## Change in volume per atom and distance to the site's neighbours of point defects in crystals that contain germanium: Calculated Values

For 6 point defects in crystals that contain germanium, the change in volume per atom and distance to the site's neighbours were calculated with PET-OMat-S using UPET, and the table gives the results.

```
crystal     crystal structure                     defect  change in volume (%)  mean distance to neighbours (Å)
GeO2                   rutile  N-doped, cell of 24 atoms                 0.794                           1.9417
Si6GeC5                  Pmm2                   8.33% Ga                 1.339                           2.0057
Si2Ge3Sn2C                 Pm                     25% Sb                 0.849                           2.3535
SiGe4                   I-4m2                   12.5% Al                 1.063                           2.5197
Pt3Ge2                   Cmcm                     25% Bi                 7.319                           2.7996
GePb              zinc blende                     25% Bi                 2.209                           2.8492
```

In most pairs, the crystal with the larger change in volume per atom also has the larger distance to the site's neighbours. The tendency fails for Si6GeC5 with 8.33% Ga and Si2Ge3Sn2C with 25% Sb. Although Si6GeC5 with 8.33% Ga has the larger change in volume per atom, 1.339 % against 0.849 %, its distance to the site's neighbours of 2.0057 Å is smaller than the 2.3535 Å of Si2Ge3Sn2C with 25% Sb. Averaged over the 3 crystals that contain silicon, the change in volume per atom is 1.084 %, against 3.441 % for the rest. Pt3Ge2 with 25% Bi has the largest change in volume per atom, 7.319 %, while N-doped GeO2 has the smallest, 0.794 %.